# Table of calculated Fermi velocity and lattice parameter a: crystals with the rock-salt structure

This table gives calculated values, not measured ones: the Fermi velocity and lattice parameter a of 12 crystals with the rock-salt structure, obtained with PW91 in GPAW.

| crystal | mean Fermi velocity (×10⁵ m/s) | a (Å) |
|---|---|---|
| MoC | 5.666 | 4.37 |
| ZrN | 10.138 | 4.58 |
| NiSb | 8.630 | 5.26 |
| ZnSe | 4.823 | 5.36 |
| SnP | 13.695 | 5.59 |
| CdSe | 4.151 | 5.72 |
| YSe | 8.123 | 5.76 |
| LaS | 6.846 | 5.88 |
| LaSe | 6.498 | 6.10 |
| BiSe | 9.465 | 6.16 |
| SnSb | 13.155 | 6.18 |
| LaTe | 6.157 | 6.48 |

The lattice parameter a does not follow the Fermi velocity in any clear way here. Among the 3 crystals that contain lanthanum, the mean lattice parameter a is 6.15 Å, against 5.44 Å for all other entries.